Calculated values for crystals that contain molybdenum, densities of states near the Fermi level

This memo covers 16 crystals that contain molybdenum. Their densities of states near the Fermi level come from PBE calculations run in CP2K and are given in the table that follows. Keep in mind that the geometries come from an earlier relaxation with LDA. Unlike the other columns, the mean atomic mass needs no calculation, since the formula alone determines it.

| crystal | structure | mean atomic mass (u) | DOS within 0.2 eV of the Fermi level (states/eV per atom) |
|---|---|---|---|
| Sr2VMoO6 | P4/mmm | 41.8 | 0.35 |
| VMoN2 | P6_3/mmc | 43.7 | 0.43 |
| MoAs | I4_1md | 85.4 | 0.68 |
| TiMoN2 | P-3m1 | 43.0 | 0.26 |
| Mo3Te | Fm-3m | 103.9 | 1.31 |
| WMo4 | I4/m | 113.5 | 0.57 |
| MnMoN2 | P6_3/mmc | 44.7 | 0.40 |
| CoMo2 | fluorite | 83.6 | 1.24 |
| WMo3N4 | Imm2 | 66.0 | 0.52 |
| HfMoCN | P3m1 | 75.1 | 0.34 |
| Sr2TiMoO6 | P4/mmm | 41.5 | 0.24 |
| MoN | P6_3/mmc | 55.0 | 0.37 |
| Mo2N | I4_1/amd | 68.6 | 0.66 |
| ZrMoSiN | R3m | 57.3 | 0.70 |
| TiMo | C2/m | 71.9 | 1.34 |
| CaMoS2Cl | I-4m2 | 47.1 | 0.55 |

The density of states near the Fermi level spans a range from 0.24 states/eV per atom for Sr2TiMoO6 up to 1.34 states/eV per atom for TiMo. In most rows, a higher mean atomic mass is paired with a higher density of states near the Fermi level. Treat this as a tendency, not a rule. HfMoCN and CaMoS2Cl go against this tendency. The mean atomic mass of HfMoCN (75.1 u) is higher than that of CaMoS2Cl (47.1 u), yet its density of states near the Fermi level (0.34 states/eV per atom) is lower than the density of states near the Fermi level of CaMoS2Cl (0.55 states/eV per atom). A second exception is WMo4, which has a higher mean atomic mass than TiMo (113.5 u against 71.9 u), yet its density of states near the Fermi level is lower than that of TiMo (0.57 states/eV per atom against 1.34 states/eV per atom). Splitting the table by whether the crystals contain nitrogen gives a mean density of states near the Fermi level of 0.46 states/eV per atom for those 8 crystals and 0.79 states/eV per atom for the rest.